# Maximum gap near the Fermi level and maximum atomic spin moment of point defects in crystals that contain strontium

Below are the maximum gap near the Fermi level and maximum atomic spin moment of 6 point defects in crystals that contain strontium. All values were calculated with PBE using SIESTA. For the geometry, we relied on structures relaxed earlier with PBEsol.

\begin{tabular}{lrrrr}
\hline
crystal & crystal structure & defect & max. gap near the Fermi level (eV) & max. spin moment of an atom (μB) \\
\hline
Sr2LaRuO6 & R-3 & La-on-Sr antisite, cell of 30 atoms & 1.60 & 1.78 \\
SrTiO3 & cubic perovskite & Ti-on-Sr antisite, cell of 40 atoms & 1.70 & 1.58 \\
SrLiTiH6 & F-43m & Li vacancy, cell of 35 atoms & 1.34 & 0.64 \\
Sr5CdO6 & Pmmm & Sr vacancy (site 3 of 3), cell of 23 atoms & 2.25 & 0.26 \\
SrHfC3N6 & R3 & La-doped, cell of 44 atoms & 3.32 & 0.15 \\
BaSr3F8 & Pm-3m & Cs-doped, cell of 24 atoms & 6.75 & 0.08 \\
\hline
\end{tabular}

Where the maximum gap near the Fermi level is larger, the maximum atomic spin moment is usually smaller. A case that breaks the pattern is the La-on-Sr antisite in Sr2LaRuO6 next to the Li vacancy in SrLiTiH6. Its maximum gap near the Fermi level is larger, 1.60 eV compared with 1.34 eV, and still its maximum atomic spin moment is larger, 1.78 μB compared with 0.64 μB.